## Table of formation energy and mean nearest-neighbour distance for crystals that contain copper

For 16 crystals that contain copper, the table gives the formation energy and mean nearest-neighbour distance as calculated in Quantum ESPRESSO at the PBEsol level.

| crystal | formation energy (eV/atom) | mean nearest-neighbour distance (Å) |
|---|---|---|
| Zr2CuSe4 (spinel) | -1.12 | 2.44 |
| Cs2CuAsBr6 (P4/mmm) | -1.10 | 2.83 |
| Sc3CuAu2Si3 (Amm2) | -0.81 | 2.55 |
| Cd3Cu4O7 (Imm2) | -0.70 | 2.01 |
| GaIn2Cu3Se6 (P-4m2) | -0.41 | 2.43 |
| Cu3Pd3Si2 (Pmmm) | -0.32 | 2.58 |
| LiCuAg2Se2 (P-6m2) | -0.26 | 2.66 |
| CuCl (rock salt) | -0.26 | 2.50 |
| CuAgSb2S4 (Pmn2_1) | -0.25 | 2.37 |
| BaAlCuH6 (F-43m) | -0.18 | 1.93 |
| CuSbS2 (R-3m) | -0.16 | 2.57 |
| Al5Cu (P4/mmm) | -0.06 | 2.70 |
| Cu6Pt (R-3m) | -0.02 | 2.51 |
| Cu2P2S7 (C2/m) | -0.01 | 2.09 |
| Ni2Cu3 (C2/m) | 0.02 | 2.47 |
| NiCuRu (P3m1) | 0.18 | 2.50 |

The formation energy ranges from -1.12 eV/atom for Zr2CuSe4 to 0.18 eV/atom for NiCuRu. Sorting the rows by mean nearest-neighbour distance leaves the formation energy without any recognisable pattern.